Listed are 6 point defects in crystals that contain silicon. For each, defect formation energy, outward shift of the neighbours and maximum shift of a host atom were calculated with optB88-vdW, using CP2K.

```
crystal,crystal structure,defect,defect formation energy (eV),mean outward shift of neighbours (Å),max. shift of a host atom (Å)
Hf2SiSnO8,I-4m2,"Hf vacancy (8-fold site), cell of 23 atoms",18.36,0.26,0.360
SiGe11,Cm,"Ge vacancy (site 3 of 11), cell of 23 atoms",2.45,-0.17,0.472
Si11C,Pm,"Si vacancy (site 8 of 11), cell of 23 atoms",2.37,0.19,0.701
Si3Ge4Sn,Pmm2,"Sn-on-Ge antisite (next to 2 Si and 2 Sn), cell of 32 atoms",0.46,0.13,0.132
Ni2Si,Pnma,"Ni vacancy (site 1 of 2), cell of 23 atoms",0.43,-0.02,0.078
SiGe4,C2/m,"Si-on-Ge antisite (site 3 of 4), cell of 30 atoms",0.11,-0.05,0.053
```

Among the crystals listed, defect formation energy is highest for the Hf vacancy in Hf2SiSnO8 and lowest for the Si-on-Ge antisite in SiGe4, with 18.36 eV and 0.11 eV respectively. The data show a general tendency for defect formation energy to increase as maximum shift of a host atom increases. The Si vacancy in Si11C and the Hf vacancy in Hf2SiSnO8 do not follow this tendency. The maximum shift of a host atom of the Si vacancy in Si11C is larger (0.701 Å vs. 0.360 Å), yet its defect formation energy is lower than that of the Hf vacancy in Hf2SiSnO8 (2.37 eV vs. 18.36 eV).

The defects are neutral. Their energies refer to atoms exchanged with the pure elements.